Calculations with r2SCAN, run in the unnamed plane-wave code, supplied the formation energy and volume per atom of the 9 crystals of space group P6/mmm collected in the table below. One column stands apart: the mean atomic mass is read off the formula, not obtained from the calculations.

```
crystal   formation energy (eV/atom)  mean atomic mass (u)  volume per atom (Å³)
RbSrAu10                     -0.3433                178.57                 21.60
WSi2                          0.4207                 80.00                 13.73
HfSi2                        -0.1278                 78.22                 16.16
HfCo6Ge6                     -0.1722                 74.45                 12.83
YCu5                         -0.2000                 67.77                 14.54
ZrCo6Ge6                     -0.1973                 67.74                 12.91
Ru6MoSi6                     -0.2414                 66.99                 14.03
TiCo6Ge6                     -0.1562                 64.40                 12.60
CeYCo6B4                     -0.3982                 52.16                 10.75
```

There is a general trend linking the two properties. Crystals whose mean atomic mass is higher mostly have a volume per atom that is larger too. The comparison between HfCo6Ge6 and Ru6MoSi6 breaks the pattern. The mean atomic mass is 74.45 u for HfCo6Ge6 and 66.99 u for Ru6MoSi6, but the volume per atom of HfCo6Ge6, 12.83 Å³, is smaller than the 14.03 Å³ found for Ru6MoSi6. Going down the group for one element while the rest stays fixed gives an uneven path for the volume per atom: TiCo6Ge6 12.60 Å³, ZrCo6Ge6 12.91 Å³, HfCo6Ge6 12.83 Å³. The largest volume per atom in the table belongs to RbSrAu10, at 21.60 Å³, while CeYCo6B4 sits at the other end with 10.75 Å³. Taken as a group, the 4 crystals that contain cobalt reach an average volume per atom of 12.27 Å³, whereas the rest average 16.01 Å³.